# Calculated elastic constant C11, mean nearest-neighbour distance, elastic constant C33 and bulk modulus of crystals that contain phosphorus

This table summarises the elastic constant C11, mean nearest-neighbour distance, elastic constant C33 and bulk modulus of 7 crystals that contain phosphorus. Each value comes from a CHGNet 0.3.0 calculation run in the chgnet package.

| crystal | structure | C11 (GPa) | mean nearest-neighbour distance (Å) | C33 (GPa) | bulk modulus (GPa) |
|---|---|---|---|---|---|
| MgBe2P2 | P-3m1 | 62.57 | 2.3021 | 73.2 | 16 |
| Na3P | P6_3/mmc | 45.30 | 2.8828 | 49.4 | 29 |
| ZnSiP2 | I-42d | 67.83 | 2.2955 | 66.2 | 54 |
| CuSnPF | P4/mmm | 71.93 | 2.2770 | 238.2 | 71 |
| AlP | wurtzite | 95.43 | 2.3853 | 99.2 | 82 |
| GaP | wurtzite | 116.57 | 2.3807 | 124.4 | 88 |
| NbP | I4_1md | 214.66 | 2.5522 | 189.5 | 159 |

The highest bulk modulus in the table belongs to NbP, at 159 GPa, and the lowest to MgBe2P2, at 16 GPa. On the whole, the elastic constant C11 tends to rise with the bulk modulus. Na3P and MgBe2P2 go against this tendency. Na3P has the higher bulk modulus (29 GPa against 16 GPa), yet its elastic constant C11 is lower (45.30 GPa against 62.57 GPa).